The maximum atomic spin moment, electron affinity and ionisation energy of 8 films with (11-20) faces follow, all computed in VASP with PBEsol.

<table>
<tr><th>crystal</th><th>crystal structure</th><th>film</th><th>max. spin moment of an atom (μB)</th><th>electron affinity (eV)</th><th>ionisation energy (eV)</th></tr>
<tr><td>NaGdSeS(11-20)</td><td>R3m</td><td>4.1 Å</td><td>6.796</td><td>3.4</td><td>5.3</td></tr>
<tr><td>NaPrS2(11-20)</td><td>R-3m</td><td>4.1 Å</td><td>1.927</td><td>3.5</td><td>3.6</td></tr>
<tr><td>Gd2O3(11-20)</td><td>–</td><td>7 Å, Gd at the surface</td><td>6.776</td><td>1.7</td><td>4.1</td></tr>
<tr><td>Gd2SeO2(11-20)</td><td>P-3m1</td><td>7.7 Å</td><td>6.777</td><td>2.7</td><td>4.3</td></tr>
<tr><td>CrCdSe2(11-20)</td><td>R3m</td><td>4.2 Å</td><td>3.562</td><td>4.1</td><td>4.1</td></tr>
<tr><td>GdY2N3(11-20)</td><td>P-3m1</td><td>3.4 Å</td><td>6.773</td><td>1.9</td><td>2.5</td></tr>
<tr><td>RbGdS2(11-20)</td><td>R-3m</td><td>4.1 Å</td><td>6.798</td><td>2.8</td><td>5.0</td></tr>
<tr><td>EuZn2AsP(11-20)</td><td>P3m1</td><td>4.1 Å</td><td>6.619</td><td>3.1</td><td>3.4</td></tr>
</table>

As a rule, where the maximum atomic spin moment is larger, the ionisation energy is higher too. Exceptions exist, among them GdY2N3(11-20) and NaPrS2(11-20). The maximum atomic spin moment of GdY2N3(11-20) is larger (6.773 μB versus 1.927 μB), while its ionisation energy is lower (2.5 eV versus 3.6 eV). The mean maximum atomic spin moment is 6.784 μB for the 5 crystals that contain gadolinium and 4.036 μB for all others.